# Crystals of space group P1 that contain nitrogen: lattice parameter a and longitudinal speed of sound

Below are the lattice parameter a and longitudinal speed of sound for 6 crystals of space group P1 that contain nitrogen, calculated with PET-OMat-S+D3(BJ) as implemented in UPET.

| crystal | a (Å) | longitudinal speed of sound (km/s) |
|---|---|---|
| Zr3Si6Ge3N16 | 6.0805 | 7.677 |
| Hf3Si6Ge3N16 | 6.0599 | 6.816 |
| YAlIn2N4 | 5.9610 | 5.992 |
| Mg4SiGeSn2N8 | 5.5527 | 7.152 |
| ScAlGa2In2N6 | 5.3669 | 6.701 |
| ScAl2Ga2N5 | 5.1613 | 8.814 |

Comparing the longitudinal speed of sound with the lattice parameter a row by row, no consistent pattern shows up. Taking only the 3 crystals that contain germanium, the average lattice parameter a is 5.8977 Å, compared with 5.4964 Å for those that do not. Of all the entries, Zr3Si6Ge3N16 shows the largest lattice parameter a (6.0805 Å) and ScAl2Ga2N5 the smallest (5.1613 Å).